Minimum direct gap and mean nearest-neighbour distance across crystals of space group Pm

Here we have 11 crystals of space group Pm, and for each one the table lists the minimum direct gap and mean nearest-neighbour distance, all calculated with PBE in VASP.

| crystal | minimum direct gap (eV) | mean nearest-neighbour distance (Å) |
|---|---|---|
| Al5GaSb4AsP | 0.5 | 2.546 |
| AlIn3AsP3 | 0.8 | 2.491 |
| AlInAsP | 0.9 | 2.464 |
| AlGa3In4As2P6 | 0.2 | 2.464 |
| Na2BiH2I | 1.0 | 2.324 |
| Na2SbH2I | 1.0 | 2.294 |
| Na2AsH2I | 0.5 | 2.208 |
| Ge2SiN4 | 2.7 | 1.795 |
| Ti3Si3N8 | 2.0 | 1.792 |
| HfSi4GeN8 | 2.8 | 1.773 |
| Si5PbN8 | 1.6 | 1.772 |

- Nothing in the table has a minimum direct gap above that of HfSi4GeN8, 2.8 eV, or below that of AlGa3In4As2P6, 0.2 eV.
- On the whole, minimum direct gap and mean nearest-neighbour distance pull in opposite directions, in the sense that crystals whose minimum direct gap is larger mostly have a smaller mean nearest-neighbour distance.
- Take AlInAsP and Na2AsH2I, though. The minimum direct gap of AlInAsP is larger, 0.9 eV to 0.5 eV, but its mean nearest-neighbour distance, at 2.464 Å, is larger than the 2.208 Å of Na2AsH2I.
- Look also at Ge2SiN4 and Si5PbN8. With 2.7 eV against 1.6 eV, Ge2SiN4 has the larger minimum direct gap, but its mean nearest-neighbour distance of 1.795 Å is larger than the 1.772 Å of Si5PbN8, so this pair breaks the tendency as well.
- Here's one grouping: 4 crystals that contain silicon, with a mean minimum direct gap of 2.3 eV, and the others, with a mean of 0.7 eV.